**Crystals that contain indium: volume per atom, minimum direct gap and formation energy**

The table below covers 7 crystals that contain indium and gives the volume per atom, minimum direct gap and formation energy of each. RPBE+D3 calculations in VASP 6.6.1 supply every value.

| crystal | volume per atom (Å³) | minimum direct gap (eV) | formation energy (eV/atom) |
|---|---|---|---|
| InB3N4 (P-43m) | 8.1 | 3.437 | −0.16 |
| AlGaIn2O6 (P-6m2) | 11.7 | 1.992 | −1.93 |
| In2O3 (R-3c) | 13.4 | 1.080 | −1.51 |
| In2O3 (R-3) | 14.1 | 1.133 | −1.45 |
| In2O3 (R3m) | 14.1 | 0.800 | −1.44 |
| AlGaIn2S6 (P-6m2) | 21.3 | 0.340 | −0.69 |
| InAlSb2 (R3m) | 32.7 | 0.370 | −0.13 |

The volume per atom ranges from 8.1 Å³ for InB3N4 to 32.7 Å³ for InAlSb2. Crystals with a larger minimum direct gap mostly have a smaller volume per atom. In2O3 (R-3) breaks the pattern relative to In2O3 (R-3c). Its minimum direct gap is larger (1.133 eV against 1.080 eV), while its volume per atom is larger (14.1 Å³ against 13.4 Å³). For the 3 crystals that contain aluminium, the volume per atom averages 21.9 Å³, compared with 12.4 Å³ for the rest.